Values of electron affinity, ionisation energy and band gap in films with (11-20) faces that contain oxygen

The electron affinity, ionisation energy and band gap of 12 films with (11-20) faces that contain oxygen are given in the table. All of them were obtained from calculations with PBE in SIESTA.

| crystal | crystal structure | film | electron affinity (eV) | ionisation energy (eV) | band gap (eV) |
|---|---|---|---|---|---|
| BeO(11-20) | wurtzite | 10.8 Å | 1.341 | 7.793 | 6.452 |
| LiNbO3(11-20) | R3c | 7.8 Å | 4.124 | 7.103 | 2.979 |
| NiAs2O6(11-20) | P-31m | 9.7 Å | 5.808 | 6.604 | 0.796 |
| Li2TaNbO6(11-20) | R-3 | 5.2 Å | 3.014 | 6.560 | 3.546 |
| YAlO3(11-20) | R-3c | 10.6 Å | 2.355 | 6.388 | 4.032 |
| MgZnO2(11-20) | R3m | 4.9 Å | 3.150 | 5.294 | 2.145 |
| YScO3(11-20) | P3m1 | 3.5 Å | 1.464 | 4.817 | 3.353 |
| Sr2SO(11-20) | R-3m | 3.9 Å | 1.071 | 3.902 | 2.831 |
| LaLuO3(11-20) | P3m1 | 7.5 Å | 0.743 | 3.888 | 3.145 |
| LaYO3(11-20) | P3m1 | 5.7 Å | 0.613 | 3.583 | 2.970 |
| BaSr2PbO4(11-20) | – | 8 Å, Pb at the surface | 0.962 | 3.490 | 2.528 |
| CsRbO(11-20) | – | 8 Å, Rb at the surface | 0.347 | 1.082 | 0.735 |

On the whole, the electron affinity goes up with the ionisation energy: where the ionisation energy is higher, the electron affinity is mostly larger too. An example that does not fit is BeO(11-20), whose ionisation energy of 7.793 eV is higher than the 5.294 eV of MgZnO2(11-20), while its electron affinity, at 1.341 eV, is smaller than the 3.150 eV of MgZnO2(11-20). The ionisation energy is almost identical for NiAs2O6(11-20) and Li2TaNbO6(11-20), at 6.604 eV and 6.560 eV. Their electron affinity is not: 5.808 eV for NiAs2O6(11-20) and 3.014 eV for Li2TaNbO6(11-20).